### Calculated elastic constant C13, minimum optical phonon frequency and elastic constant C11 for crystals that contain lead

Calculations with MACE-MPA-0 in MACE 0.3.16 give the elastic constant C13, minimum optical phonon frequency and elastic constant C11 of the 9 crystals that contain lead shown in the table. The mean atomic mass is not a result of the calculations. It follows directly from the chemical formula.

| crystal | structure | C13 (GPa) | mean atomic mass (u) | min. optical phonon at Γ (cm⁻¹) | C11 (GPa) |
|---|---|---|---|---|---|
| Sr2Hf3PbO9 | P4/mmm | 86.4 | 70.79 | −84.68 | 327.4 |
| Ba2Zr3PbO9 | P4/mmm | 86.4 | 59.97 | −94.18 | 287.3 |
| Ba4Sn5PbO15 | P4/mmm | 78.7 | 63.60 | −94.38 | 244.9 |
| Ru2Pb2O5 | P4/mmm | 113.2 | 77.39 | −157.75 | 240.6 |
| ZrNbPb2O6 | P4mm | 86.6 | 69.45 | 20.80 | 197.7 |
| Sn3PbS4 | R-3m | 46.0 | 86.45 | −32.71 | 83.1 |
| Pb3SeS2 | P-3m1 | 37.3 | 127.45 | 27.22 | 77.2 |
| Ag2SnPbO4 | P-6m2 | 64.1 | 75.71 | −49.01 | 70.2 |
| Ca3Li3CdPb | R-3m | 12.3 | 57.58 | −81.49 | 40.2 |

Crystals with a higher elastic constant C11 tend to have a higher elastic constant C13 as well. An exception: Sr2Hf3PbO9 has a higher elastic constant C11 than Ru2Pb2O5 (327.4 GPa and 240.6 GPa), but the elastic constant C13 of Sr2Hf3PbO9, 86.4 GPa, is lower than that of Ru2Pb2O5, 113.2 GPa. Another counterexample follows from the values for Ba4Sn5PbO15 and ZrNbPb2O6. The elastic constant C11 is 244.9 GPa for Ba4Sn5PbO15 and 197.7 GPa for ZrNbPb2O6, and the elastic constant C13 is 78.7 GPa for Ba4Sn5PbO15 and 86.6 GPa for ZrNbPb2O6, so Ba4Sn5PbO15 has the higher elastic constant C11 but its elastic constant C13 is lower. Of the crystals in the table, 6 contain oxygen. Their mean elastic constant C13 is 85.9 GPa, against 31.9 GPa for the others. In the table, a negative phonon frequency denotes an imaginary frequency. Its presence shows that the structure is not stable in this form. These results say nothing about whether each crystal can be made, and some of the crystals are known only from calculations.